This entry covers 10 crystals that contain oxygen. Their volume per atom and density were calculated with MACE-MPA-0, using MACE. The mean atomic mass is given for reference. It follows from the formula alone.

| crystal | structure | volume per atom (Å³) | density (g/cm³) | mean atomic mass (u) |
|---|---|---|---|---|
| GdYO3 | P3m1 | 14.14 | 6.91 | 58.8 |
| Zr2TlSbO6 | Amm2 | 15.11 | 6.64 | 60.5 |
| KHf2FeO6 | Amm2 | 14.10 | 6.45 | 54.8 |
| Ba2Zr7O16 | R-3 | 13.64 | 5.70 | 46.8 |
| TiOF | R-3m | 10.07 | 4.55 | 27.6 |
| TiGeO4 | Immm | 11.68 | 4.37 | 30.7 |
| MnAl3O6 | R3 | 9.16 | 4.20 | 23.2 |
| Al3GaO6 | Cm | 10.03 | 4.09 | 24.7 |
| Ca5CdO6 | P2/m | 14.00 | 4.04 | 34.1 |
| Ca2LiGaO4 | P4/mmm | 12.40 | 3.70 | 27.6 |

Of all entries, GdYO3 shows the highest density (6.91 g/cm³). The lowest density belongs to Ca2LiGaO4 (3.70 g/cm³). In this table, the mean atomic mass tends to be higher where the density is higher. Compare TiOF with Ca5CdO6. The density of TiOF is higher, at 4.55 g/cm³ versus 4.04 g/cm³. Its mean atomic mass, at 27.6 u versus 34.1 u, is lower all the same. Ca5CdO6 has heavier atoms, yet it is less dense than TiOF. Its atoms take up more room, 14.00 Å³ per atom against 10.07 Å³. Density is mean atomic mass over volume per atom, so this accounts for the difference. One more exception comes from MnAl3O6 and Ca2LiGaO4. Although the density of MnAl3O6 is higher at 4.20 g/cm³, compared with 3.70 g/cm³ for Ca2LiGaO4, the mean atomic mass of MnAl3O6 is lower at 23.2 u, compared with 27.6 u for Ca2LiGaO4. Density is mean atomic mass over volume per atom. For Ca2LiGaO4, the heavier atoms are outweighed by the space they occupy. Its volume per atom is 12.40 Å³, against 9.16 Å³ for MnAl3O6. This makes Ca2LiGaO4 the less dense crystal.